The table lists distance to the site's neighbours and density of states near the Fermi level for 9 point defects in crystals that contain tellurium. I calculated every value with PBE, running GPAW 26.7.0.

```
crystal     crystal structure                      defect  mean distance to neighbours (Å)  DOS within 0.4 eV of the Fermi level (states/eV per atom)
ZrTeSe                      –               25% Bi, sheet                            3.121                                                       0.39
GaTe                NiAs type  Cd-doped, cell of 36 atoms                            3.022                                                       0.30
Zr2AlAsTe2              P-4m2  Pb-doped, cell of 24 atoms                            2.954                                                       0.30
LiSnTeSe                  R3m                      25% Br                            2.953                                                       0.35
Ga3Te4                  Fd-3m  Ge-doped, cell of 28 atoms                            2.941                                                       0.32
ScNbTe2Se2                  –             16.7% Sn, sheet                            2.933                                                       0.42
HfTaTe4                     –             16.7% Sc, sheet                            2.885                                                       0.45
Li2FeTe2                P-4m2                       25% W                            2.712                                                       0.54
ZnCu5Te2S4               P3m1  Sb-doped, cell of 36 atoms                            2.624                                                       0.41
```

Where the distance to the site's neighbours is larger, the density of states near the Fermi level tends to be lower. ZrTeSe with 25% Bi doesn't follow this. Its distance to the site's neighbours is larger than that of Pb-doped Zr2AlAsTe2 (3.121 Å against 2.954 Å), yet its density of states near the Fermi level, 0.39 states/eV per atom, is higher than the 0.30 states/eV per atom of Pb-doped Zr2AlAsTe2. With 2.941 Å for Ge-doped Ga3Te4 and 2.933 Å for ScNbTe2Se2 with 16.7% Sn, the distance to the site's neighbours is close, but the density of states near the Fermi level comes out at 0.32 states/eV per atom and 0.42 states/eV per atom respectively.